Formation energy, volume per atom and minimum direct gap across a set of crystals that contain fluorine

Calculated with PBE+D3(BJ) in VASP 6.6.1, the formation energy, volume per atom and minimum direct gap of 11 crystals that contain fluorine are collected in the table below. The mean atomic mass is not a calculated result but follows from the formula.

| crystal | structure | formation energy (eV/atom) | mean atomic mass (u) | volume per atom (Å³) | minimum direct gap (eV) |
|---|---|---|---|---|---|
| BaBiS2F | P4/nmm | -1.890 | 85.89 | 24.4 | 0.944 |
| BaPbF4 | P4/nmm | -3.126 | 70.09 | 17.8 | 4.148 |
| BiAsN2F2 | C2/c | -0.604 | 58.32 | 15.6 | 2.216 |
| Sc2Br3F3 | R3 | -2.861 | 48.33 | 23.0 | 3.159 |
| PIF4 | P4/nmm | -1.861 | 38.98 | 20.4 | 1.939 |
| ZrF4 | Ccce | -3.653 | 33.44 | 12.5 | 5.581 |
| BeCdH2F2 | Cmmm | -1.154 | 26.91 | 12.0 | 3.246 |
| VOF3 | P4_1 | -2.592 | 24.79 | 12.8 | 3.049 |
| VOF3 | P-42_1m | -2.597 | 24.79 | 13.6 | 3.260 |
| VOF3 | P2_1/c | -2.589 | 24.79 | 13.9 | 3.337 |
| InH4NF4 | I4/mcm | -1.554 | 20.89 | 10.9 | 4.056 |

Of all entries, BaBiS2F shows the largest volume per atom and InH4NF4 the smallest, with 24.4 Å³ and 10.9 Å³ respectively. In general, a higher mean atomic mass goes with a larger volume per atom in this table.

The tendency does not hold for ZrF4 and VOF3 (P2_1/c). Of the two, ZrF4 has the higher mean atomic mass (33.44 u against 24.79 u), while its volume per atom is smaller: 12.5 Å³ against 13.9 Å³. A further case runs counter to this pattern. Of the two, BaPbF4 has the higher mean atomic mass (70.09 u, against 48.33 u for Sc2Br3F3), and still its volume per atom is smaller, with 17.8 Å³ compared with 23.0 Å³.